Results for crystals of space group Pm-3m that contain silicon: formation energy, bulk modulus and lattice parameter a

For 14 crystals of space group Pm-3m that contain silicon, the table gives the formation energy, bulk modulus and lattice parameter a as calculated with PBEsol. The calculations were run in the unnamed code.

```
crystal   formation energy (eV/atom)  bulk modulus (GPa)  a (Å)
Ni3PdSi8                     -0.3959              151.23  5.491
CoPd3Si8                     -0.3706              152.94  5.625
Hf3SiN4                      -1.2874              242.91  4.487
NiPd3Si8                     -0.3190              146.12  5.666
Co3NiSi8                     -0.5741              189.74  5.323
NbSi3N4                      -0.0054              206.08  4.281
Ni3RuSi8                     -0.4691              170.94  5.442
Si4Ge3Sn                      0.3243               86.18  5.295
Co3RuSi8                     -0.5032              192.97  5.393
Si4GeSn3                      0.3183               78.79  5.495
Pd3RuSi8                     -0.3496              155.97  5.697
CoRu3Si8                     -0.3802              185.51  5.548
Pd3PtSi8                     -0.3353              147.54  5.754
NiRu3Si8                     -0.3777              173.35  5.559
```

As a general tendency, the bulk modulus and the formation energy move in opposite directions: crystals whose bulk modulus is higher usually have a lower formation energy. One exception is NbSi3N4 compared with Ni3PdSi8: its bulk modulus is higher, 206.08 GPa against 151.23 GPa, but its formation energy of -0.0054 eV/atom is higher than the -0.3959 eV/atom of Ni3PdSi8.